# Density and lattice parameter c for a set of crystals of space group I4mm that contain phosphorus

The following values of density and lattice parameter c were computed for 6 crystals of space group I4mm that contain phosphorus. All calculations were performed with PBE in SIESTA.

```
crystal    density (g/cm³)    c (Å)
NaYZn6P5              4.50  32.1571
KYZn6P5               4.46  32.8046
AlIn4As4P             5.88  29.3566
In4BAs4P              5.83  28.6622
GaIn4As4P             6.24  28.4329
LiYZn6P5              4.46  32.0544
```

- If the crystals are compared pairwise, the one with the higher density mostly has the smaller lattice parameter c.
- An exception to this is found in NaYZn6P5 and LiYZn6P5. The density of NaYZn6P5 is higher (4.50 g/cm³ against 4.46 g/cm³), yet its lattice parameter c is larger, at 32.1571 Å compared with 32.0544 Å.
- If the crystals that contain indium are taken separately, 3 in number, their mean density is found to be 5.98 g/cm³, compared with 4.47 g/cm³ for the remainder.